Here we collect the lattice parameter a and density of 8 crystals of space group P-3m1 that contain nitrogen. The values come from calculations with HSE06, run in VASP.

| crystal | a (Å) | density (g/cm³) |
|---|---|---|
| Li2HfN2 | 3.229 | 7.50 |
| Li2SnN2 | 3.243 | 5.40 |
| Li6NCl3 | 3.615 | 1.91 |
| MgBe2N2 | 2.931 | 3.11 |
| LuYN2 | 3.411 | 8.63 |
| Li6Br3N | 3.763 | 3.03 |
| Li2TiN2 | 3.049 | 3.45 |
| Li6I3N | 4.002 | 3.68 |

The density and the lattice parameter a appear unrelated in this table. LuYN2 has the highest density in the table, 8.63 g/cm³. Li6NCl3 has the lowest, 1.91 g/cm³.